Volume per atom, density and formation energy of crystals that contain yttrium

We report here the volume per atom, density and formation energy of 8 crystals that contain yttrium, each calculated with r2SCAN in GPAW 26.7.0.

```
crystal	volume per atom (Å³)	density (g/cm³)	formation energy (eV/atom)
YAlN2 (P-6m2)	13.931	4.29	-1.2306
YS (rock salt)	21.030	4.78	-2.3102
Y3InC (Pm-3m)	23.714	5.51	-0.7448
LuY2Cd3 (P-3m1)	25.344	7.54	-0.3964
YMg2PC (P4mm)	18.341	3.27	-0.6235
YBi (CsCl type)	29.281	8.45	-0.7538
YC2 (I4/mmm)	13.856	4.51	-0.4491
YP (rock salt)	22.899	4.35	-1.9070
```

At 29.281 Å³, the volume per atom of YBi is the largest in the table. That of YC2, 13.856 Å³, is the smallest. With few exceptions, the density is higher where the volume per atom is larger. One departure from this trend involves YMg2PC and YC2: although the volume per atom of YMg2PC is larger (18.341 Å³ versus 13.856 Å³), its density, 3.27 g/cm³, is lower than that of YC2, 4.51 g/cm³. Density is the mean atomic mass divided by the volume per atom. With the mass in u and the volume in Å³, multiplying by 1.6605 gives the density in g/cm³.